Computed volume per atom and density in crystals of space group I4_122

In this table you will find 8 crystals of space group I4_122. I computed their volume per atom and density with PBE, running VASP. I have included the mean atomic mass, but it was not calculated in the same sense as the other columns. It comes from the formula alone.

```
crystal  volume per atom (Å³)  density (g/cm³)  mean atomic mass (u)
BC                       8.56              2.2                  11.4
ScH2                    12.22              2.1                  15.7
SiO2                    15.21              2.2                  20.0
Al                      22.33              2.0                  27.0
Si                      17.99              2.6                  28.1
P                       15.06              3.4                  31.0
Ge                      21.83              5.5                  72.6
GaAs2                   25.14              4.8                  73.2
```

- On the whole, crystals with a higher density also have a higher mean atomic mass, though the rule is not strict.
- Not every pair fits. For BC and Al the density is 2.2 g/cm³ and 2.0 g/cm³, the mean atomic mass 11.4 u and 27.0 u, so BC has the lower mean atomic mass in spite of its higher density.
- Although the atoms of Al are heavier, it is less dense than BC. The reason is that they take up more room, 22.33 Å³ per atom against 8.56 Å³.